Sulfur-doped crystals compared by substitution energy, change in volume per atom and distance to the site's neighbours

For this exercise we calculated the substitution energy, change in volume per atom and distance to the site's neighbours of 7 sulfur-doped crystals with PET-OMat-S+D3(BJ), using UPET, and collected the results in the table.

```
crystal      crystal structure                                                               defect  substitution energy (eV)  change in volume (%)  mean distance to neighbours (Å)
PbBrF                   P4/nmm                                            S-doped, cell of 24 atoms                     2.184                -0.859                            3.366
BiSb3Te3Se3                R3m                                            S-doped, cell of 30 atoms                    -0.031                -0.447                            2.707
Na2HCl                    R-3m  S-doped, −0.8% biaxial strain in the (0001) plane, cell of 28 atoms                     2.819                -0.723                            2.647
CdHgBr4                  P-4m2  S-doped, +0.75% biaxial strain in the (001) plane, cell of 24 atoms                     1.862                -2.704                            2.426
Se                      P3_121                                            S-doped, cell of 27 atoms                     0.000                -0.340                            2.272
SiGe5N8                     Pm                                            S-doped, cell of 28 atoms                     1.875                 3.997                            2.231
AgNO2                     Imm2                                            S-doped, cell of 32 atoms                    -1.348                 0.317                            1.518
```

No crystal in the table exceeds S-doped SiGe5N8 in change in volume per atom (3.997 %), and none falls below S-doped CdHgBr4 (-2.704 %). In most cases, the crystal with the larger change in volume per atom has the smaller distance to the site's neighbours. The tendency does not hold for S-doped BiSb3Te3Se3 and S-doped CdHgBr4. The change in volume per atom of S-doped BiSb3Te3Se3 is larger, -0.447 % against -2.704 %, but its distance to the site's neighbours, 2.707 Å, is larger than that of S-doped CdHgBr4, 2.426 Å. The defect energies are for neutral defects, with atoms exchanged with the pure elements.